Worked example: band gap and ionisation energy of films that contain nitrogen

In this exercise we look at 9 films that contain nitrogen. For each one, the band gap and ionisation energy were calculated with PBEsol+D3, using SIESTA 5.4.2. A relaxation with PBEsol provided the crystal structures for these calculations.

\begin{tabular}{lrrrr}
\hline
crystal & crystal structure & film & band gap (eV) & ionisation energy (eV) \\
\hline
B10Sb2P3N5(11-20) & – & 7 Å, Sb at the surface & 0.35 & 4.40 \\
Ca3AsN(001) & Pnma & 13.3 Å & 0.89 & 1.21 \\
ZnGeN2(100) & Pna2\_1 & 13.6 Å & 1.18 & 5.43 \\
AlB2N3(100) & I-4m2 & 6.8 Å & 1.40 & 5.41 \\
GaN(110) & zinc blende & 11.1 Å & 1.63 & 5.72 \\
Si3N4(0001) & P6\_3/m & 7.3 Å & 1.76 & 5.73 \\
GaAlN2(11-20) & P3m1 & 7.9 Å & 2.20 & 5.71 \\
MgSiN2(100) & Pna2\_1 & 5.3 Å & 2.52 & 4.77 \\
Si2GeN4(001) & P2\_1/m & 13.6 Å & 3.10 & 7.15 \\
\hline
\end{tabular}

There is a clear tendency here: where the ionisation energy is higher, the band gap is usually larger too. A departure from this is found for GaN(110) and MgSiN2(100). Although the ionisation energy of GaN(110) is higher (5.72 eV versus 4.77 eV), its band gap is smaller (1.63 eV versus 2.52 eV).